In this section we turn to 8 crystals that contain lutetium, whose transverse speed of sound, Poisson's ratio, bulk modulus and longitudinal speed of sound were calculated with MACE-MPA-0 using MACE and are set out in the table below.

```
crystal            transverse speed of sound (km/s)  Poisson's ratio  bulk modulus (GPa)  longitudinal speed of sound (km/s)
LuTiN2 (P4/mmm)                                 4.2            0.222              232.95                                 7.0
Lu2ScTaO7 (Ama2)                                3.2            0.256              149.49                                 5.6
Na2LaLuO4 (I-4m2)                               2.8            0.289               93.00                                 5.1
LuY (P-3m1)                                     1.8            0.300               49.58                                 3.3
LuAu (CsCl type)                                1.8            0.300               97.06                                 3.3
LuScGe2O7 (C2)                                  3.1            0.337              139.93                                 6.2
LuBi2 (Cmce)                                    1.3            0.342               53.30                                 2.7
LuAlSe3 (C2/m)                                  1.5            0.374               48.33                                 3.3
```

Among these crystals the Poisson's ratio is highest for LuAlSe3, at 0.374, and lowest for LuTiN2, at 0.222. A tendency can be seen between the two properties, in that a higher transverse speed of sound usually comes with a lower Poisson's ratio. A departure from this tendency is seen for LuScGe2O7 and LuY. Of the two, LuScGe2O7 has the higher transverse speed of sound, 3.1 km/s compared with 1.8 km/s, whereas its Poisson's ratio, 0.337, is higher than the 0.300 of LuY.